Computed net spin moments per atom for crystals that contain ruthenium

This brief covers 11 crystals that contain ruthenium. Their net spin moments per atom, as listed in the table, were calculated with PBE in FLEUR. The geometries were not optimised in these runs but taken from relaxations performed with PBEsol. Mean atomic mass is included as a quantity fixed by the formula, independent of the calculations.

```
crystal      structure  mean atomic mass (u)  net moment per atom (μB)
CoIr2Ru3         P-3m1                   124                      0.21
MnPd2Pt2Ru3       Pmmm                   120                      0.16
CoIrRu            P3m1                   117                      0.00
Ru4SiGe          P-6m2                    84                      0.15
Ru3Si            Fm-3m                    83                      0.41
CoRu              P3m1                    80                      0.55
Co2NiRu3          Cmmm                    80                      0.34
Mn3RuSe8           R-3                    75                      0.26
Co5Ru3            P3m1                    75                      0.83
Ba2ZrRuO6        Fm-3m                    56                      0.20
TiRuO4          P2_1/c                    35                      0.09
```

Comparing net spin moment per atom with mean atomic mass across the table reveals no clear trend. The net spin moment per atom ranges from 0.00 μB for CoIrRu to 0.83 μB for Co5Ru3.